## Outward shift of the neighbours and maximum shift of a host atom of point defects in crystals that contain copper, computed values

Listed here are 6 point defects in crystals that contain copper together with their outward shift of the neighbours and maximum shift of a host atom, which were computed with LDA using SIESTA 5.4.2.

| crystal | crystal structure | defect | mean outward shift of neighbours (Å) | max. shift of a host atom (Å) |
|---|---|---|---|---|
| CuI | zinc blende | I vacancy, cell of 31 atoms | 2.508 | 2.508 |
| CrCuS2 | R3m | S-on-Cu antisite, +3% biaxial strain in the (0001) plane, cell of 28 atoms | 0.080 | 0.488 |
| Cu3N | ReO3 type | Cu vacancy, cell of 31 atoms | 0.009 | 0.057 |
| Al2Cu | I4/mcm | Cu vacancy, cell of 23 atoms | -0.055 | 0.079 |
| Al4Cu9 | P-43m | Cu vacancy (site 4 of 6), cell of 51 atoms | -0.064 | 0.284 |
| NaCuSe | P4/nmm | Se vacancy, cell of 23 atoms | -0.310 | 1.074 |

The maximum shift of a host atom is largest for the I vacancy in CuI, at 2.508 Å, and smallest for the Cu vacancy in Cu3N, at 0.057 Å. No consistent pattern links the maximum shift of a host atom to the outward shift of the neighbours among the crystals listed.